# Density of states near the Fermi level and Fermi velocity of crystals that contain platinum

The table below lists the density of states near the Fermi level and Fermi velocity of 11 crystals that contain platinum, calculated with LDA in GPAW 26.7.0. Structural relaxation was carried out separately, with PBEsol, prior to these calculations. The mean atomic mass column is derived from the formula of each crystal, not calculated.

```
crystal    structure  DOS within 0.2 eV of the Fermi level (states/eV per atom)  mean Fermi velocity (×10⁵ m/s)  mean atomic mass (u)
LiPt3     Cu3Au type                                                        0.6                             5.1                148.05
MnFeNiPt        P4mm                                                        1.4                             2.1                 91.14
PdPtSbP         P3m1                                                        0.5                             6.0                113.56
Fe2Pt          P-3m1                                                        1.2                             2.6                102.26
Pt2Mo           Immm                                                        0.6                             5.3                162.04
AuPt            R-3m                                                        0.6                             6.5                196.03
FeCoPt          I4mm                                                        1.3                             2.8                103.29
Pd2Pt          P-3m1                                                        1.9                             3.1                135.97
Co2PdPt         C2/m                                                        1.1                             3.1                104.84
CoPdPtRu        Pmmm                                                        1.6                             3.0                115.38
Ni3Pt     Cu3Au type                                                        1.7                             2.5                 92.79
```

In general, the higher the density of states near the Fermi level, the lower the Fermi velocity, although the trend is not strict. An exception: Pd2Pt has a higher density of states near the Fermi level than Fe2Pt (1.9 states/eV per atom and 1.2 states/eV per atom), but the Fermi velocity of Pd2Pt, 3.1 ×10⁵ m/s, is higher than that of Fe2Pt, 2.6 ×10⁵ m/s. At one end of the density of states near the Fermi level range stands Pd2Pt with 1.9 states/eV per atom. At the other end stands PdPtSbP with 0.5 states/eV per atom.

Calculations of this kind do not show whether all of these crystals can be made. Some of them exist only on paper.